The table below lists the mean nearest-neighbour distance, minimum direct gap and ionisation energy of 7 films with (100) faces, all calculated with r2SCAN+D4 in the unnamed plane-wave code.

| crystal | crystal structure | film | mean nearest-neighbour distance (Å) | minimum direct gap (eV) | ionisation energy (eV) |
|---|---|---|---|---|---|
| Ag2S3(100) | Fdd2 | 6.0 Å | 2.22 | 1.31 | 5.72 |
| ZnHgSe2(100) | Pna2_1 | 14.3 Å | 2.46 | 1.06 | 5.72 |
| KAg2AsO4(100) | I-42m | 5.9 Å | 1.95 | 1.32 | 5.56 |
| InAg2BS4(100) | I-4 | 11.1 Å | 2.13 | 1.70 | 5.12 |
| Al2BN3(100) | Cmc2_1 | 8.9 Å | 1.68 | 3.21 | 4.99 |
| LaBiTeO2(100) | I4mm | 4.0 Å | 2.35 | 1.92 | 4.59 |
| KAuS(100) | Cmcm | 9.4 Å | 2.60 | 2.43 | 4.43 |

The 3 crystals that contain silver have a mean ionisation energy of 5.47 eV, while the rest have a mean of 4.93 eV. The ionisation energy and the minimum direct gap tend to move in opposite directions in this table, although not without exception. Compared with LaBiTeO2(100), Al2BN3(100) has the higher ionisation energy (4.99 eV against 4.59 eV), yet its minimum direct gap of 3.21 eV is larger than the 1.92 eV of LaBiTeO2(100).